## Point defects in crystals that contain germanium: maximum shift of a host atom and outward shift of the neighbours

This entry collects calculated values of the maximum shift of a host atom and outward shift of the neighbours for 12 point defects in crystals that contain germanium. All calculations were carried out in CP2K 2026.2 at the LDA level.

| crystal | crystal structure | defect | max. shift of a host atom (Å) | mean outward shift of neighbours (Å) |
|---|---|---|---|---|
| SiGe9 | I-4 | Ge-on-Si antisite, cell of 40 atoms | 0.0 | 0.04 |
| GeSnO2 | P4/nmm | O vacancy (next to 4 Ge), cell of 31 atoms | 0.1 | 0.01 |
| Si2Ge3Sn | I-4m2 | Sn-on-Ge antisite (next to 2 Si and 2 Sn), +1% biaxial strain in the (001) plane, cell of 54 atoms | 0.1 | 0.11 |
| TiGe2SnO8 | Cmmm | Sn-on-Ge antisite, cell of 24 atoms | 0.1 | 0.11 |
| GeSn3O8 | Immm | O vacancy (site 3 of 3), cell of 23 atoms | 0.2 | −0.03 |
| Ge3TeSeS | P3m1 | S-on-Te antisite, cell of 24 atoms | 0.2 | −0.10 |
| GeSb2Te2Se2 | R3m | Ge-on-Se antisite (next to 3 Sb), cell of 28 atoms | 0.3 | −0.15 |
| SiGe3 | P3m1 | Ge vacancy (site 6 of 6), cell of 31 atoms | 0.3 | −0.25 |
| SiGe | Imm2 | Si vacancy (next to 2 Ge and 2 Si), cell of 29 atoms | 0.3 | −0.30 |
| Ge2SeS | – | S vacancy, sheet, cell of 31 atoms | 0.4 | −0.32 |
| Si2GeSn | Pmm2 | Sn vacancy, +1.5% biaxial strain in the (001) plane, cell of 31 atoms | 0.5 | −0.36 |
| Si4Ge3Sn | P3m1 | Si vacancy (next to 1 Ge and 3 Si), cell of 31 atoms | 2.1 | −0.55 |

The maximum shift of a host atom and the outward shift of the neighbours tend to move in opposite directions: where the maximum shift of a host atom is larger, the outward shift of the neighbours is mostly smaller. An exception is the Sn-on-Ge antisite in Si2Ge3Sn compared with the Ge-on-Si antisite in SiGe9: its maximum shift of a host atom is larger, 0.1 Å against 0.0 Å, yet its outward shift of the neighbours, 0.11 Å, is larger than the 0.04 Å of the Ge-on-Si antisite in SiGe9. A mean outward shift of the neighbours of 0.03 Å is found for the 3 entries that contain oxygen, compared with −0.21 Å for the rest of the table.